### Crystals that contain oxygen: net spin moments per atom

The table lists the net spin moments per atom of 10 crystals that contain oxygen, calculated with PBEsol0 in the unnamed code. The crystal structures had been relaxed with PBEsol before these calculations. The mean atomic mass requires no calculation beyond the formula, so it is not a computed result.

```
crystal	structure	mean atomic mass (u)	net moment per atom (μB)
NbVMn2O7	Cm	33.2	0.91
ScFeBi2O6	R3	61.5	0.50
InFeO3	R32	43.7	0.00
TiTaV2O8	Cm	38.2	0.25
ScFeO3	R32	29.8	0.00
Ta2NiO6	P-1	57.4	0.22
GaFeO3	R32	34.7	0.00
Sr2MnGeO6	P-3m1	39.9	0.30
V2Mn2O7	C2/m	29.4	0.91
V2NiO6	P-1	28.5	0.22
```

With 29.8 u and 29.4 u, ScFeO3 and V2Mn2O7 are nearly matched in mean atomic mass. In net spin moment per atom, however, they differ clearly: 0.00 μB for ScFeO3 and 0.91 μB for V2Mn2O7. There is no obvious connection here between the mean atomic mass and the net spin moment per atom. On average, the net spin moment per atom is 0.71 μB for the 3 crystals that contain manganese and 0.17 μB for the rest.